## Crystals of space group P2/m: net spin moment per atom and density of states near the Fermi level

Listed here are 7 crystals of space group P2/m, each with its net spin moment per atom and density of states near the Fermi level as calculated in VASP at the PBE level. These calculations start from structures that had already been relaxed with PBEsol.

| crystal | net moment per atom (μB) | DOS within 0.2 eV of the Fermi level (states/eV per atom) |
|---|---|---|
| MnFe4Pt5 | 1.68 | 0.731 |
| MnFe4Ni5 | 1.49 | 0.836 |
| MnGaSe2Cl | 0.97 | 0.179 |
| MnGaSe2Br | 0.96 | 0.207 |
| NbVS4 | 0.20 | 0.596 |
| TiTa2VGe4 | 0.10 | 0.691 |
| MnCr3Se4 | 0.09 | 0.748 |

MnFe4Ni5 shows the highest density of states near the Fermi level in this set, 0.836 states/eV per atom, and MnGaSe2Cl the lowest, 0.179 states/eV per atom. Knowing the net spin moment per atom of a crystal here does not tell you much about its density of states near the Fermi level, since the two are not related in any obvious way. If we separate out the 3 crystals that contain selenium, their mean density of states near the Fermi level is 0.378 states/eV per atom, against 0.714 states/eV per atom for the remainder of the table.

The calculations cannot confirm that all of these crystals can be produced, and some of them have so far existed only on paper.